# Crystals of two elements compared by formation energy, density and volume per atom

Unnamed-code calculations at the rVV10 level gave the formation energy, density and volume per atom of 9 crystals of two elements shown in the table. Values of the mean atomic mass follow from the composition and were not obtained from the calculations.

| crystal | structure | formation energy (eV/atom) | density (g/cm³) | mean atomic mass (u) | volume per atom (Å³) |
|---|---|---|---|---|---|
| Te2C | R-3c | 1.09 | 4.43 | 89.1 | 33.4 |
| Se2C | R-3c | 0.67 | 3.32 | 56.7 | 28.3 |
| GeTe | R-3m | −0.10 | 5.53 | 100.1 | 30.0 |
| GeTe | rock salt | −0.10 | 5.88 | 100.1 | 28.3 |
| GeTe | R3m | −0.13 | 5.66 | 100.1 | 29.4 |
| W2N3 | P6_3/mmc | −0.14 | 11.81 | 81.9 | 11.5 |
| SnSe2 | I4/mcm | −0.25 | 5.67 | 92.2 | 27.0 |
| SnSe2 | CdI2 type | −0.30 | 5.67 | 92.2 | 27.0 |
| TaS2 | R3m | −1.15 | 6.78 | 81.7 | 20.0 |

Of all crystals in the table, W2N3 has the highest density, at 11.81 g/cm³. Se2C has the lowest, at 3.32 g/cm³. Crystals with a higher density mostly have a smaller volume per atom. GeTe (R-3m) has a higher density than Se2C (5.53 g/cm³ against 3.32 g/cm³), but its volume per atom is larger (30.0 Å³ against 28.3 Å³). Although GeTe (R-3m) has the larger volume per atom, it is denser than Se2C. This is because the mean atomic mass of GeTe (R-3m) is 100.1 u, compared with 56.7 u for Se2C, and density is mean atomic mass divided by volume per atom.